Crystals of space group P3m1: calculated net spin moment per atom and Fermi velocity

For 8 crystals of space group P3m1, the net spin moment per atom and Fermi velocity were calculated in VASP 6.6.1 at the r2SCAN level and are listed below. All geometries come from an earlier relaxation with PBEsol. The column for mean atomic mass follows from each formula and is not an output of the calculations.

```
crystal  mean atomic mass (u)  net moment per atom (μB)  mean Fermi velocity (×10⁵ m/s)
AlCoAu                     94                      0.49                            5.29
FeCoNi                     58                      1.75                            3.00
FeCoPd                     74                      1.70                            2.89
MnSnSbN                    77                      0.77                            4.41
CoPdPt                    120                      0.89                            4.25
FeCoPt                    103                      1.71                            3.32
CoNiPt                    104                      0.96                            3.83
CoRh                       81                      1.26                            3.31
```

Net spin moment per atom ranges from 0.49 μB for AlCoAu up to 1.75 μB for FeCoNi. Crystals with a larger net spin moment per atom mostly have a lower Fermi velocity, though not in every case. Compare FeCoNi with FeCoPd. The net spin moment per atom of FeCoNi is larger (1.75 μB against 1.70 μB), yet its Fermi velocity (3.00 ×10⁵ m/s) is higher than that of FeCoPd (2.89 ×10⁵ m/s). Net spin moment per atom is not monotonic along the series FeCoNi 1.75 μB, FeCoPd 1.70 μB, FeCoPt 1.71 μB, although only a single element moves down its group. Splitting the table, the 3 crystals that contain iron average 1.72 μB in net spin moment per atom, while the remaining ones average 0.87 μB.